This table holds Grüneisen parameter, band gap and heat capacity at 300 K for 7 crystals of space group R-3m. The calculations used PBEsol as implemented in VASP 6.6.1.

```
crystal	Grüneisen parameter at 300 K	band gap (eV)	isobaric heat capacity at 300 K (J/(K·mol of atoms))
TiTa2B6	1.6	0.0	15.9
TaAl2B6	1.8	0.0	16.2
Mg2HfB6	1.3	0.0	16.5
KYS2	1.4	2.2	23.8
Mg2PI	1.8	0.8	24.0
Ca2PI	1.5	1.5	24.1
CsBiS2	1.7	1.2	24.7
```

The mean band gap is 0.0 eV for the 3 crystals that contain boron and 1.4 eV for the rest. The band gap and the heat capacity at 300 K mostly go together: a larger band gap usually means a higher heat capacity at 300 K. KYS2 is an exception. Its band gap is larger than that of CsBiS2 (2.2 eV against 1.2 eV), but its heat capacity at 300 K is lower (23.8 J/(K·mol of atoms) against 24.7 J/(K·mol of atoms)).

PBEsol usually gives band gaps smaller than those measured.